# Crystals of space group R-3m: elastic constant C11, Debye temperature and elastic constant C12

This section collects elastic constant C11, Debye temperature and elastic constant C12 for 11 crystals of space group R-3m. All values are my own PBEsol results from the unnamed code.

| crystal | C11 (GPa) | elastic Debye temperature (K) | C12 (GPa) |
|---|---|---|---|
| Sn2SeS3 | 74.7 | 264.97 | 22 |
| SnPb6Se7 | 92.6 | 211.69 | 26 |
| Ge8Te4SeS3 | 119.6 | 322.94 | 28 |
| TiTaSi2 | 211.4 | 339.73 | 89 |
| LiCuO2 | 267.8 | 610.36 | 91 |
| WB3 | 651.7 | 785.70 | 109 |
| Ge3Sn3N8 | 379.4 | 590.76 | 122 |
| Sc3AlN4 | 443.9 | 909.09 | 122 |
| TiMo2B6 | 625.4 | 876.12 | 126 |
| Ti3Co4Ag | 292.8 | 349.55 | 163 |
| TiNbAl2Ru4 | 383.6 | 485.35 | 165 |

I find the largest value of elastic constant C12 for TiNbAl2Ru4, 165 GPa, and the smallest for Sn2SeS3, 22 GPa. Where the elastic constant C11 is higher, the elastic constant C12 tends to be higher too. The tendency does not hold for WB3 and Ti3Co4Ag. Although WB3 has the higher elastic constant C11, 651.7 GPa compared with 292.8 GPa, its elastic constant C12 of 109 GPa is lower than the 163 GPa of Ti3Co4Ag. There is a further exception in my results. For TiMo2B6 I obtain an elastic constant C11 of 625.4 GPa and an elastic constant C12 of 126 GPa, whereas for TiNbAl2Ru4 the values are 383.6 GPa and 165 GPa. So TiMo2B6 has the higher elastic constant C11, yet its elastic constant C12 is lower than that of TiNbAl2Ru4. Among the 3 entries that contain selenium, the elastic constant C12 averages 25 GPa. The remaining crystals average 123 GPa.